For 7 crystals of space group I-42m, the birefringence and mean nearest-neighbour distance were calculated with PBEsol using VASP 6.6.1. The results are collected in the following table.

```
crystal	birefringence, extraordinary less ordinary index	mean nearest-neighbour distance (Å)
Mg2AlAgTe4	-0.052	2.6850
SrLi2SnS4	-0.042	2.4944
Ba6SiGeO10	-0.009	2.1431
Zr3HfO8	-0.121	2.0683
LiLaTi2O6	0.028	2.0381
Na3VO4	-0.003	1.9379
Cs3NbO8	-0.001	1.8941
```

There is a general tendency for the birefringence to be lower in crystals with a larger mean nearest-neighbour distance. One departure from the trend concerns SrLi2SnS4 and Zr3HfO8. With a mean nearest-neighbour distance of 2.4944 Å, SrLi2SnS4 lies above Zr3HfO8 at 2.0683 Å, but its birefringence, -0.042, is higher than that of Zr3HfO8, -0.121.

Although the mean nearest-neighbour distance is almost identical for Zr3HfO8 (2.0683 Å) and LiLaTi2O6 (2.0381 Å), the birefringence is -0.121 for the former and 0.028 for the latter. The largest mean nearest-neighbour distance in the table belongs to Mg2AlAgTe4 (2.6850 Å), the smallest to Cs3NbO8 (1.8941 Å).